For 14 crystals that contain barium, the mean nearest-neighbour distance, density and minimum direct gap were calculated with PBEsol, using VASP 6.6.1, and are summarised in the table.

```
crystal	mean nearest-neighbour distance (Å)	density (g/cm³)	minimum direct gap (eV)
BaCaSO (Cmcm)	2.495	4.133	2.0
Ba2PCl (R-3m)	3.189	4.174	1.0
Ba3SeS2 (P-3m1)	3.189	4.682	2.1
Ba3GeTe4 (Pm-3m)	3.396	5.272	1.0
Ba4GeTe4Se (R3m)	3.303	5.359	0.7
BaSrIn2As2 (Pm)	2.895	5.487	0.8
BaSr2Zr3O9 (P4/mmm)	2.239	5.656	3.5
Ba3Nb2SnO9 (P6_3/mmc)	2.148	5.957	1.9
Ba2NaIO6 (Fm-3m)	2.137	6.033	2.5
Ba2ZnO3 (C2/c)	2.196	6.326	2.9
BaAg2O2 (I4_1/amd)	2.161	7.016	1.8
BaHfAl2O6 (Imm2)	1.983	7.163	3.8
BaZrSnPbO6 (Pmm2)	2.187	7.610	3.1
BaSrHf2O6 (Imm2)	2.178	8.122	3.9
```

On the whole, the mean nearest-neighbour distance is smaller where the density is higher, although the tendency is not strict. An exception is seen for Ba4GeTe4Se and BaCaSO: Ba4GeTe4Se has the higher density of the two (5.359 g/cm³ against 4.133 g/cm³), yet its mean nearest-neighbour distance is larger (3.303 Å against 2.495 Å).